**Point defects in crystals that contain phosphorus and their calculated outward shift of the neighbours and maximum shift of a host atom**

Let's start with the table. It holds the outward shift of the neighbours and maximum shift of a host atom of 15 point defects in crystals that contain phosphorus, all computed with GFN1-xTB in tblite.

| crystal | crystal structure | defect | mean outward shift of neighbours (Å) | max. shift of a host atom (Å) |
|---|---|---|---|---|
| BP | wurtzite | P-on-B antisite, cell of 36 atoms | 0.20 | 0.352 |
| B8PN7 | Cm | B vacancy (site 3 of 8), cell of 47 atoms | 0.17 | 0.204 |
| AlGa4In3P8 | Pm | In-on-Ga antisite (site 2 of 4), cell of 32 atoms | 0.14 | 0.153 |
| Al2AsP | R3m | P-on-Al antisite (next to 3 As and 1 P), cell of 64 atoms | 0.13 | 0.504 |
| Al5AsP4 | R3m | P-on-Al antisite (site 2 of 5), cell of 70 atoms | 0.12 | 0.305 |
| Al4As3P | Pmm2 | As-on-Al antisite (next to 2 As and 2 P), cell of 32 atoms | 0.11 | 0.445 |
| In2AsP | P-4m2 | As-on-P antisite, cell of 32 atoms | 0.05 | 0.048 |
| AlGa2As2P | Imm2 | P-on-Ga antisite, cell of 30 atoms | 0.04 | 0.342 |
| Ga2In2AsP3 | R3m | P-on-As antisite, cell of 32 atoms | -0.04 | 0.060 |
| Al4AsP3 | I-42m | P-on-As antisite, −0.5% biaxial strain in the (001) plane, cell of 40 atoms | -0.05 | 0.054 |
| Al2In2As3P | R3m | P-on-Al antisite (next to 1 As and 3 P), cell of 32 atoms | -0.12 | 0.707 |
| Ga2InAsP2 | Imm2 | Ga-on-In antisite, cell of 30 atoms | -0.16 | 0.165 |
| B2PN | R3m | B-on-P antisite, cell of 28 atoms | -0.18 | 0.202 |
| In3AsP2 | P3m1 | As-on-In antisite (next to 3 As and 1 P), cell of 24 atoms | -0.21 | 0.305 |
| Al2InP3 | Imm2 | Al-on-In antisite, cell of 30 atoms | -0.22 | 0.224 |

The maximum shift of a host atom and the outward shift of the neighbours seem unrelated for these crystals, at least in any way the table makes clear. The B vacancy in B8PN7 (0.204 Å) and the B-on-P antisite in B2PN (0.202 Å) are close in maximum shift of a host atom. In outward shift of the neighbours they are clearly apart, at 0.17 Å and -0.18 Å. The 7 crystals that contain indium have a mean outward shift of the neighbours of -0.08 Å. For the rest, the mean is 0.07 Å. If you scan the outward shift of the neighbours column, the top value belongs to the P-on-B antisite in BP with 0.20 Å and the bottom value to the Al-on-In antisite in Al2InP3 with -0.22 Å.